Mean nearest-neighbour distance, net spin moment per atom and density for a set of crystals of space group C2/m

This table contains mean nearest-neighbour distance, net spin moment per atom and density of 8 crystals of space group C2/m. The values come from PBEsol calculations run in VASP.

| crystal | mean nearest-neighbour distance (Å) | net moment per atom (μB) | density (g/cm³) |
|---|---|---|---|
| LiVS2 | 2.4105 | 0.000 | 3.503 |
| FeAgO2 | 2.0868 | 0.000 | 7.330 |
| Zr5VN6 | 2.2143 | 0.123 | 7.184 |
| Cu2As2O7 | 1.7419 | 0.159 | 4.716 |
| CoCu5 | 2.4984 | 0.221 | 9.322 |
| NaFeS2O8 | 1.5918 | 0.417 | 3.007 |
| InCo2 | 2.5080 | 0.936 | 9.457 |
| Fe2Ni5 | 2.4421 | 1.166 | 9.065 |

Where the density is higher, the mean nearest-neighbour distance is usually larger too. Compared with LiVS2, FeAgO2 has a higher density (7.330 g/cm³ against 3.503 g/cm³) but a smaller mean nearest-neighbour distance (2.0868 Å against 2.4105 Å), contrary to the tendency. Of all entries, InCo2 shows the largest mean nearest-neighbour distance (2.5080 Å) and NaFeS2O8 the smallest (1.5918 Å).